Table of minimum optical phonon frequency, maximum zone-centre phonon frequency without LO shift and shear modulus for crystals of space group Cm

PET-OMat-S calculations in UPET 0.3.1 give the minimum optical phonon frequency, maximum zone-centre phonon frequency without LO shift and shear modulus shown below for 16 crystals of space group Cm.

```
crystal,min. optical phonon at Γ (cm⁻¹),"max. phonon at Γ, no LO shift (cm⁻¹)",shear modulus (GPa)
Ti3NbSi8,156.35,443,90.54
Ta2W3MoC6,129.45,648,213.12
NbW2Si5Ge,120.37,402,143.25
Zr3HfTi2N6,112.17,544,134.78
Ti3W3C5,107.71,727,144.64
TiTaNb2O8,102.18,852,51.87
AlWMo2N4,98.43,818,53.45
YAlIn2N4,88.74,621,52.10
Al3Ga2As3N2,81.34,652,51.73
Al4Ga4SbN7,64.92,764,70.40
SiGe3Sn2,60.80,357,34.10
Al4InAs2P3,59.84,421,40.01
MgZn3Se4,53.13,298,23.10
Al5InAs2N4,51.44,676,44.28
AlIn2SbAs2,47.41,324,25.82
Be3Cd3SeS5,39.74,568,26.88
```

Crystals whose shear modulus is higher tend to have a higher minimum optical phonon frequency as well. This does not hold for Ti3W3C5 and Ti3NbSi8. Although Ti3W3C5 has the higher shear modulus (144.64 GPa against 90.54 GPa), its minimum optical phonon frequency of 107.71 cm⁻¹ is lower than the 156.35 cm⁻¹ of Ti3NbSi8. In a further exception, the shear modulus of Al4Ga4SbN7 is higher than that of TiTaNb2O8, 70.40 GPa against 51.87 GPa, while its minimum optical phonon frequency is lower, 64.92 cm⁻¹ against 102.18 cm⁻¹. Mean shear modulus: 138.62 GPa for the 4 crystals that contain tungsten, 53.80 GPa for the others. The shear modulus spans from 23.10 GPa for MgZn3Se4 to 213.12 GPa for Ta2W3MoC6.